# Calculated values of effective hole mass and formation energy for crystals that contain gallium

Calculations with PBEsol in Quantum ESPRESSO supply the effective hole mass and formation energy of 9 crystals that contain gallium, and the table collects the results. The mean atomic mass requires no calculation of the crystal at all, since it follows from the formula.

| crystal | hole mass (mₑ) | mean atomic mass (u) | formation energy (eV/atom) |
|---|---|---|---|
| Ga4As3P (R3m) | 0.10 | 66.83 | -0.3281 |
| Al3GaSb2As2 (P-4m2) | 0.15 | 68.00 | -0.2494 |
| Al2GaAs2P (Cm) | 0.22 | 50.75 | -0.4335 |
| AlGa2P3 (P3m1) | 0.24 | 43.23 | -0.4618 |
| GaBP2 (R3m) | 0.26 | 35.62 | -0.1611 |
| Al3Ga2P4N (Imm2) | 0.40 | 35.83 | -0.4988 |
| ScAl2Ga2N5 (R3m) | 0.70 | 30.84 | -1.1248 |
| Sc3Al2GaN6 (Cm) | 1.45 | 28.55 | -1.4553 |
| Sc2GaInO6 (Cm) | 2.19 | 37.04 | -2.6303 |

A general trend links the two properties, in that a higher formation energy usually comes with a smaller effective hole mass. A counterexample is provided by GaBP2, whose formation energy of -0.1611 eV/atom is higher than the -0.3281 eV/atom of Ga4As3P, while its effective hole mass (0.26 mₑ) is nevertheless larger than the 0.10 mₑ of Ga4As3P.

Calculations of this kind do not show whether all of these crystals can actually be made, and some of them exist only on paper.